### Table of band gap and mean nearest-neighbour distance for single layers

The table covers 12 single layers. Its columns give the band gap and mean nearest-neighbour distance. Every value comes from a calculation with PBEsol+U in VASP.

```
crystal    band gap (eV)  mean nearest-neighbour distance (Å)
CrGaS2Cl2           0.39                                2.385
CrGaS2I2            0.48                                2.535
CrGaS2Br2           0.55                                2.448
WMoO4               1.09                                2.024
WMoSO3              1.13                                2.085
WMoS2O2             1.23                                2.145
NiI2                1.26                                2.717
WMoS3O              1.51                                2.229
WMoS4               1.76                                2.397
CrClO               1.76                                2.106
NiBr2               2.12                                2.520
ZnCl2               5.01                                2.420
```

No clear trend links the mean nearest-neighbour distance to the band gap in these crystals. In mean nearest-neighbour distance, NiI2 leads the table with 2.717 Å. WMoO4 comes last with 2.024 Å.